Crystals of space group I-42d, with band gap, density and lattice parameter a

Here are 13 crystals of space group I-42d. The band gap, density and lattice parameter a in each row come from r2SCAN+D3(BJ) calculations run in GPAW.

```
crystal  band gap (eV)  density (g/cm³)   a (Å)
GaCuSe2          0.625              5.6  5.5873
Ga2GeSe          0.942              5.1  5.7064
Ga2SiSe          1.422              4.4  5.6670
Al2GeSe          1.524              3.6  5.7037
AlCuSe2          1.578              4.8  5.5716
AlAgTe2          1.761              5.4  6.3294
AlCuTe2          1.765              5.3  6.0054
LiInTe2          1.982              4.8  6.4303
SnS2             2.236              3.7  5.6267
SiSe2            2.746              4.1  5.7582
LiInS2           2.746              3.4  5.6627
GeS2             2.823              3.3  5.5346
SiS2             3.351              2.4  5.4442
```

The density ranges from 2.4 g/cm³ for SiS2 up to 5.6 g/cm³ for GaCuSe2. Crystals with a larger band gap mostly have a lower density. AlCuTe2 and Ga2SiSe go against this. AlCuTe2 has the larger band gap, 1.765 eV to 1.422 eV, while its density of 5.3 g/cm³ is higher than the 4.4 g/cm³ of Ga2SiSe. Mean density: 3.2 g/cm³ for the 4 crystals that contain sulfur, 4.8 g/cm³ for all others.